For 12 crystals of two elements, the table gives the degree of spin polarisation near the Fermi level and net spin moment per atom as calculated with PBEsol in SIESTA 5.4.2. Before these calculations, the structures were relaxed with r2SCAN.

| crystal | structure | degree of spin polarisation (%) | net moment per atom (μB) |
|---|---|---|---|
| Fe9Ni | P-6m2 | 69 | 2.411 |
| Mn3Ge | Cu3Au type | 56 | 1.807 |
| Mn3Pb | Cu3Au type | 56 | 2.754 |
| FeSb | P6/mmm | 41 | 1.193 |
| GaFe3 | Cu3Au type | 39 | 1.755 |
| VAg3 | Cu3Au type | 38 | 0.882 |
| Fe3Ge | P6_3/mmc | 22 | 1.657 |
| FeSn | P6/mmm | 21 | 1.036 |
| NiAg9 | P-6m2 | 20 | 0.032 |
| VCu3 | P6_3/mmc | 15 | 0.475 |
| VAu | P4/nmm | 12 | 0.233 |
| NiCu9 | P-6m2 | 7 | 0.016 |

Crystals with a higher degree of spin polarisation near the Fermi level mostly have a larger net spin moment per atom as well. Compare Fe9Ni with Mn3Pb: the degree of spin polarisation near the Fermi level is 69 % and 56 %, so Fe9Ni has the higher degree of spin polarisation near the Fermi level. The net spin moment per atom of Fe9Ni (2.411 μB) is nevertheless smaller than that of Mn3Pb (2.754 μB). In the table, Fe9Ni has the highest degree of spin polarisation near the Fermi level, at 69 %, and NiCu9 has the lowest degree of spin polarisation near the Fermi level, at 7 %.